We calculated the densities of states near the Fermi level of 8 crystals that contain oxygen with RPBE. The calculations were run in Quantum ESPRESSO 7.5. The results are in the table. Before these calculations, the structures had been relaxed with a different method, LDA. Unlike the other columns, the mean atomic mass is not calculated. It is taken from the formula.

```
crystal    structure  mean atomic mass (u)  DOS within 0.2 eV of the Fermi level (states/eV per atom)
VO2         P4_2/mnm                 27.65                                                       0.80
TiO        NiAs type                 31.93                                                       0.17
TiO             C2/m                 31.93                                                       0.39
SrMgNb2O6     P4/mmm                 39.37                                                       0.31
SrCaNb2O6     P4/mmm                 40.95                                                       0.24
SrNb2SnO6     P4/mmm                 48.81                                                       0.30
BaSrNb2O6     P4/mmm                 50.68                                                       0.25
La2TiBiO6      Fm-3m                 63.07                                                       0.83
```

The density of states near the Fermi level does not tell us much about the mean atomic mass in this table. There is no clear pattern. The highest density of states near the Fermi level belongs to La2TiBiO6, with 0.83 states/eV per atom. The lowest density of states near the Fermi level belongs to TiO (NiAs type), with 0.17 states/eV per atom. The 4 crystals that contain niobium have a mean density of states near the Fermi level of 0.28 states/eV per atom. For the rest, the mean is 0.55 states/eV per atom. These results say nothing about whether the crystals can be made. Some of them exist only on paper.